Calculations with PBEsol in the unnamed code were carried out for 17 crystals that contain oxygen, and the resulting volume per atom, band gap and maximum zone-centre phonon frequency without LO shift are collected below.

| crystal | volume per atom (Å³) | band gap (eV) | max. phonon at Γ, no LO shift (cm⁻¹) |
|---|---|---|---|
| InAgO (P-42m) | 19.7 | 0.00 | 546.99 |
| SnSiO4 (C2/m) | 19.2 | 2.70 | 1141.24 |
| LaAgO2 (R-3m) | 18.9 | 2.97 | 579.64 |
| Pb2SO5 (C2/m) | 15.6 | 3.11 | 1067.27 |
| Sr3Ta2O8 (R-3m) | 15.5 | 4.14 | 889.84 |
| Lu2Sn2O7 (C2/m) | 15.4 | 2.46 | 880.85 |
| Y2O3 (R3m) | 14.9 | 3.03 | 573.17 |
| Mg2CdWO6 (Imm2) | 14.9 | 1.79 | 840.98 |
| ZnCdO2 (P-4m2) | 13.8 | 0.00 | 494.80 |
| Ca3CdO4 (P4/mmm) | 13.4 | 1.83 | 478.82 |
| LaScIn2O6 (R32) | 13.2 | 2.78 | 632.64 |
| MnSO4 (Cmcm) | 12.0 | 1.22 | 1195.56 |
| CaTiO3 (cubic perovskite) | 11.3 | 1.89 | 586.13 |
| TaVO5 (P-1) | 11.0 | 1.71 | 938.18 |
| InCuC2O6 (R-3) | 10.3 | 0.31 | 1370.85 |
| Mg2Ni3O8 (P6_3mc) | 9.7 | 0.26 | 725.92 |
| TiCrO3 (R3c) | 9.7 | 0.00 | 584.46 |

A clear connection between the maximum zone-centre phonon frequency without LO shift and the band gap is not apparent in these data. A similar maximum zone-centre phonon frequency without LO shift does not imply a similar band gap: Y2O3 and TiCrO3, with 573.17 cm⁻¹ and 584.46 cm⁻¹, have a band gap of 3.03 eV and 0.00 eV, respectively.

It is known that PBEsol usually gives smaller band gaps than are measured.